Films that contain nitrogen: density of states near the Fermi level and surface energy

The table below lists the density of states near the Fermi level and surface energy of 10 films that contain nitrogen, all calculated with r2SCAN in the unnamed code.

```
crystal          crystal structure    film  DOS within 0.2 eV of the Fermi level (states/eV per atom)  surface energy (J/m²)
ZrTa2N3(10-10)               P-62m   4.6 Å                                                      0.350                    3.2
WMoN(110)                     Imma   7.5 Å                                                      0.539                    2.9
VMoN2(11-20)              P6_3/mmc   6.9 Å                                                      0.588                    2.8
ZrHfTiN3(11-20)               P3m1   9.4 Å                                                      0.378                    2.8
Ti2N(110)                   rutile  13.9 Å                                                      0.663                    2.6
TaMo3N4(10-10)               P-3m1   7.4 Å                                                      0.536                    2.3
WMoN2(10-10)                 P-3m1   7.3 Å                                                      0.357                    2.2
TiMoN(100)                    Imma   4.1 Å                                                      0.809                    2.1
Y4HfN5(110)                   I4/m  16.0 Å                                                      0.235                    1.9
WN(11-20)                  WC type   8.6 Å                                                      0.454                    1.8
```

Looking at surface energy alone, ZrTa2N3(10-10) leads with 3.2 J/m², and WN(11-20) trails with 1.8 J/m². Knowing the density of states near the Fermi level of a crystal here says little about its surface energy. Although WMoN(110) and TaMo3N4(10-10) share nearly the same density of states near the Fermi level (0.539 states/eV per atom and 0.536 states/eV per atom), they differ clearly in surface energy, with 2.9 J/m² and 2.3 J/m².